Computed bulk modulus and lattice parameter a for a set of crystals of space group P3m1 that contain carbon

The table lists the bulk modulus and lattice parameter a of 8 crystals of space group P3m1 that contain carbon. We calculate all values with PBEsol in GPAW.

| crystal | bulk modulus (GPa) | a (Å) |
|---|---|---|
| Si2SnC3 | 185 | 3.2350 |
| In2CS | 75 | 3.7835 |
| HfMo2SiC4 | 203 | 3.3647 |
| VSiC2 | 216 | 3.1109 |
| Si2GeC3 | 211 | 3.1359 |
| Si2PbC3 | 168 | 3.2843 |
| WSiC2 | 236 | 3.0902 |
| Sc2CS | 84 | 3.7636 |

WSiC2 has the highest bulk modulus in the table (236 GPa), and In2CS has the lowest bulk modulus (75 GPa). The bulk modulus and the lattice parameter a run in opposite directions: where the bulk modulus is higher, the lattice parameter a is usually smaller. Compared with Si2SnC3, HfMo2SiC4 has a higher bulk modulus (203 GPa against 185 GPa), yet a larger lattice parameter a (3.3647 Å against 3.2350 Å), contrary to the trend. Along the series Si2GeC3 211 GPa, Si2SnC3 185 GPa, Si2PbC3 168 GPa, only one element changes, moving down a group, and the bulk modulus falls at each step.